The table lists 8 crystals of two elements. For each, it gives the c-axis Drude plasma energy, mean nearest-neighbour distance, Fermi velocity and maximum zone-centre phonon frequency without LO shift. The values were calculated with PBEsol in the unnamed code.

```
crystal  structure  c-axis Drude plasma energy (eV)  mean nearest-neighbour distance (Å)  mean Fermi velocity (×10⁵ m/s)  max. phonon at Γ, no LO shift (cm⁻¹)
PtIr3        P-6m2                              7.6                               2.6959                           4.225                                 202.9
MgB2        P6/mmm                              6.8                               2.0080                           8.490                                 693.8
TaMo2       I4/mmm                              6.7                               2.7290                           7.965                                 275.6
PtGe     NiAs type                              6.5                               2.5809                           7.828                                 207.7
InNi3       I4/mmm                              5.0                               2.5750                           1.866                                 260.9
TaPd2       I4/mmm                              4.1                               2.7248                           4.081                                 217.8
Ti2Cu       I4/mmm                              3.6                               2.6712                           3.233                                 295.3
Zr3Sn       I4/mmm                              3.5                               3.0419                           3.227                                 200.4
```

The Fermi velocity ranged from 1.866 ×10⁵ m/s for InNi3 to 8.490 ×10⁵ m/s for MgB2. We saw a tendency in the table. Where the Fermi velocity was higher, the c-axis Drude plasma energy was mostly higher too. Compare TaMo2 with PtIr3. The Fermi velocity of TaMo2 was 7.965 ×10⁵ m/s, that of PtIr3 was 4.225 ×10⁵ m/s. The c-axis Drude plasma energy came to 6.7 eV and 7.6 eV. So the c-axis Drude plasma energy of TaMo2 was lower, against the tendency. The same happened with Ti2Cu and InNi3. Ti2Cu had a higher Fermi velocity (3.233 ×10⁵ m/s for Ti2Cu, 1.866 ×10⁵ m/s for InNi3). But its c-axis Drude plasma energy was lower, at 3.6 eV compared with 5.0 eV.